Here we have 16 crystals that contain indium. For each one, the mean nearest-neighbour distance and elastic constant C33 were calculated with PET-OMAD-S in UPET.

```
crystal      structure  mean nearest-neighbour distance (Å)  C33 (GPa)
AlGa2In2Sb5        R3m                               2.6861      87.01
Ga2In4Sb5P        P3m1                               2.6629      95.68
Al4InSb5           R3m                               2.6773      96.67
Ga2In2Sb3P        P3m1                               2.5891     104.24
Ga3In2SbAs4        R3m                               2.5055     108.04
Y4InPd4Bi         P4/m                               2.8443     110.88
GaIn3As2P2         R3m                               2.5087     113.34
GaInS3             R3c                               2.4146     120.67
AlIn4BAs6         P3m1                               2.4674     128.80
ScInAsN           P3m1                               2.2745     130.18
In6AsPN4          P3m1                               2.2446     165.81
Y6InPbC2        P4/mmm                               2.6258     176.55
Ba2InPO6        P4/mmm                               2.0474     185.85
Ga2In3AsN6        P3m1                               2.0158     225.61
Sc4In3N7          R-3m                               2.2582     368.45
Sc4InN5           R-3m                               2.2421     378.78
```

The mean nearest-neighbour distance and the elastic constant C33 tend to go opposite ways. A larger mean nearest-neighbour distance usually comes with a lower elastic constant C33. There can be exceptions. Compare Y6InPbC2 with GaInS3. The mean nearest-neighbour distance is 2.6258 Å for Y6InPbC2 and 2.4146 Å for GaInS3. The elastic constant C33 is 176.55 GPa for Y6InPbC2 and 120.67 GPa for GaInS3. So here the trend breaks, since the elastic constant C33 of Y6InPbC2 is higher. Compare ScInAsN and Sc4InN5. Their mean nearest-neighbour distance is nearly the same, 2.2745 Å and 2.2421 Å. Their elastic constant C33 is clearly different, 130.18 GPa and 378.78 GPa. 3 of the crystals contain scandium. Their average elastic constant C33 comes to 292.47 GPa. The other crystals average 132.24 GPa. Sc4InN5 has the highest elastic constant C33 here, 378.78 GPa. AlGa2In2Sb5 has the lowest, 87.01 GPa.